Maximum atomic spin moment and maximum gap near the Fermi level in a set of point defects in crystals that contain oxygen

Each row is one of 9 point defects in crystals that contain oxygen. The maximum atomic spin moment and maximum gap near the Fermi level come from calculations with mBJ. The program was VASP. Before these calculations, each crystal structure had been relaxed with LDA.

<table>
<tr><th>crystal</th><th>crystal structure</th><th>defect</th><th>max. spin moment of an atom (μB)</th><th>max. gap near the Fermi level (eV)</th></tr>
<tr><td>Mg7ZnO8</td><td>Cmmm</td><td>Mg vacancy (site 3 of 3), cell of 31 atoms</td><td>0.43</td><td>5.1</td></tr>
<tr><td>Mg2ZnO3</td><td>P2/m</td><td>Mg vacancy (site 1 of 3), cell of 23 atoms</td><td>0.31</td><td>4.3</td></tr>
<tr><td>Mg2NbAlO6</td><td>R3</td><td>Ge-doped, cell of 40 atoms</td><td>0.25</td><td>4.2</td></tr>
<tr><td>ZrO2</td><td>P2_1/c</td><td>La-doped, cell of 24 atoms</td><td>0.43</td><td>4.2</td></tr>
<tr><td>Mg2TiGeO6</td><td>R3</td><td>Ti interstitial, cell of 41 atoms</td><td>0.61</td><td>2.6</td></tr>
<tr><td>Mg2Zn3O5</td><td>Cm</td><td>Ag-doped, cell of 30 atoms</td><td>0.37</td><td>2.5</td></tr>
<tr><td>SiO2</td><td>P4_2/mnm</td><td>Nb-doped, cell of 24 atoms</td><td>0.85</td><td>2.1</td></tr>
<tr><td>Mg3Zn5O8</td><td>Amm2</td><td>20% Ni</td><td>1.80</td><td>1.9</td></tr>
<tr><td>SrTiO3</td><td>I4/mcm</td><td>16.7% N</td><td>0.71</td><td>0.7</td></tr>
</table>

Crystals with a larger maximum atomic spin moment tend to have a smaller maximum gap near the Fermi level. The rule is not strict. Compare the Mg vacancy in Mg7ZnO8 and Ge-doped Mg2NbAlO6. The Mg vacancy in Mg7ZnO8 has the larger maximum atomic spin moment, 0.43 μB against 0.25 μB. But its maximum gap near the Fermi level, 5.1 eV, is larger than the 4.2 eV of Ge-doped Mg2NbAlO6. The maximum gap near the Fermi level ranges from 0.7 eV for SrTiO3 with 16.7% N to 5.1 eV for the Mg vacancy in Mg7ZnO8.